**A table of net spin moment per atom and surface energy for films with (10-10) faces**

Listed in the table are the net spin moment per atom and surface energy of 14 films with (10-10) faces, computed with PBEsol using the unnamed code.

```
crystal           crystal structure    film  net moment per atom (μB)  surface energy (J/m²)
FeCo8Ni3(10-10)               P-31m  11.1 Å                     1.488                    2.9
Cr2GaC(10-10)              P6_3/mmc   9.8 Å                     0.363                    2.9
TiCoGe(10-10)                 P-62m  10.5 Å                     0.122                    2.6
Co3Ni2Ir(10-10)               P-3m1   8.8 Å                     1.117                    2.6
ZrMn2(10-10)               P6_3/mmc   4.2 Å                     1.000                    2.6
Co2Rh(10-10)                  P-3m1   4.5 Å                     1.299                    2.5
Fe2Co3Ge(10-10)               P-3m1   3.4 Å                     1.677                    2.5
Al2Co3Cu3(10-10)               R-3m   5.8 Å                     0.424                    2.3
NiPd(10-10)                    R-3m   3.8 Å                     0.597                    2.1
InNi3(10-10)               P6_3/mmc  13.7 Å                     0.136                    1.5
MnInCu4(10-10)               P6_3mc   4.2 Å                     0.685                    1.5
GdMgGa(10-10)                 P-62m   6.3 Å                     2.526                    1.3
CdCoO2(10-10)                  R-3m   4.4 Å                     0.602                    0.8
EuIn2Bi2(10-10)               P-3m1   4.6 Å                     1.405                    0.6
```

GdMgGa(10-10) stands out with the largest net spin moment per atom in the table (2.526 μB), while the smallest net spin moment per atom belongs to TiCoGe(10-10) (0.122 μB). The surface energy and the net spin moment per atom seem to vary independently in this set of crystals, with no clear pattern linking them.